Calculated electronic permittivity and elastic constant C12 of crystals of space group Fm-3m

For each of 9 crystals of space group Fm-3m, the electronic permittivity and elastic constant C12 were calculated using PBEsol as implemented in VASP, and the results are collected in the following table.

```
crystal    electronic relative permittivity  C12 (GPa)
Sr2TiPbO6                             5.581         86
Ba2HfTiO6                             5.553        100
Sr2ZrPbO6                             4.809         78
Sr2HfPbO6                             4.726         80
Sr2HfGeO6                             4.331        108
Cs2TeBr6                              4.231          8
Ba2CaTeO6                             4.009         60
Cs2ZrBr6                              3.639          8
Cs2PtH6                               2.857         11
```

On the whole, the electronic permittivity tends to be higher where the elastic constant C12 is higher. Sr2HfGeO6 and Sr2TiPbO6 provide a counterexample. The elastic constant C12 of Sr2HfGeO6 is higher (108 GPa against 86 GPa), but the electronic permittivity of Sr2HfGeO6 is lower (4.331 against 5.581). Of the crystals listed, 6 contain oxygen. Their electronic permittivity averages 4.835, whereas the remaining crystals average 3.576.